Crystals of 5 elements: computed band gap, density and effective hole mass

We calculate the band gap, density and effective hole mass of 9 crystals of 5 elements with r2SCAN, using VASP, and collect the results in the table below.

| crystal | structure | band gap (eV) | density (g/cm³) | hole mass (mₑ) |
|---|---|---|---|---|
| Zr3Hf3SN6O2 | Cm | 1.64 | 8.349 | 0.69 |
| HfSiGe2Sn4O16 | Fmmm | 2.12 | 6.870 | 1.88 |
| Zn3Cd6HgTe8Se2 | C2 | 0.93 | 5.860 | 0.19 |
| Cs2Y2Hg2Se5S | Amm2 | 1.91 | 5.616 | 0.55 |
| Y2Sc4Al3InN10 | C2/m | 1.41 | 5.088 | 0.56 |
| Ga2In2SbAsP2 | Pm | 0.32 | 5.088 | 0.12 |
| SrHf2Si6PbO18 | P312 | 4.57 | 4.827 | 1.94 |
| MgCu2GeSe2S2 | C2 | 0.80 | 4.444 | 0.41 |
| Na2InH4BrO4 | P4/nmm | 3.93 | 3.174 | 1.46 |

The effective hole mass spans from 0.12 mₑ for Ga2In2SbAsP2 to 1.94 mₑ for SrHf2Si6PbO18. The table shows a tendency for the effective hole mass to increase with the band gap. Zn3Cd6HgTe8Se2 departs from this tendency. Its band gap is larger than that of MgCu2GeSe2S2 (0.93 eV against 0.80 eV), but its effective hole mass is smaller (0.19 mₑ against 0.41 mₑ). Grouping the 4 crystals that contain oxygen gives a mean effective hole mass of 1.49 mₑ. Outside this group the mean is 0.37 mₑ.